**A comparison of band gap, mean nearest-neighbour distance and density among crystals of space group C2 that contain phosphorus**

The following table summarises calculated band gap, mean nearest-neighbour distance and density for 12 crystals of space group C2 that contain phosphorus, obtained with PBE in VASP.

\begin{tabular}{lrrr}
\hline
crystal & band gap (eV) & mean nearest-neighbour distance (Å) & density (g/cm³) \\
\hline
NaVP2S7 & 0.2 & 2.1611 & 2.046 \\
Al2GaP3O12 & 5.0 & 1.5805 & 2.755 \\
Mg2SiSnP4 & 1.6 & 2.3833 & 2.850 \\
Al5Sb2P3 & 1.2 & 2.4508 & 3.243 \\
Al5Sb2As2P & 1.3 & 2.4850 & 3.659 \\
Sb2AsPO8 & 3.3 & 1.7185 & 4.038 \\
CsCrP2Te7 & 0.3 & 2.6656 & 4.280 \\
Ga3In2P5 & 1.0 & 2.4250 & 4.299 \\
ZnCdP2O7 & 3.2 & 1.6569 & 4.445 \\
Ga2In2Sb3P & 0.0 & 2.5739 & 5.226 \\
Nb6AsP5 & 0.0 & 2.5370 & 6.704 \\
Ta3NbAs3P & 0.0 & 2.5853 & 10.749 \\
\hline
\end{tabular}

Taking the 3 crystals that contain oxygen as one group, their mean band gap comes to 3.8 eV, against 0.6 eV for all other crystals in the table. On the whole, the mean nearest-neighbour distance runs against the band gap, with crystals of larger band gap mostly showing a smaller mean nearest-neighbour distance. A counterexample is provided by Al5Sb2As2P, whose band gap of 1.3 eV is larger than the 0.2 eV of NaVP2S7, while its mean nearest-neighbour distance of 2.4850 Å is larger than that of NaVP2S7, which is 2.1611 Å. Band gaps obtained with PBE generally fall below the measured values.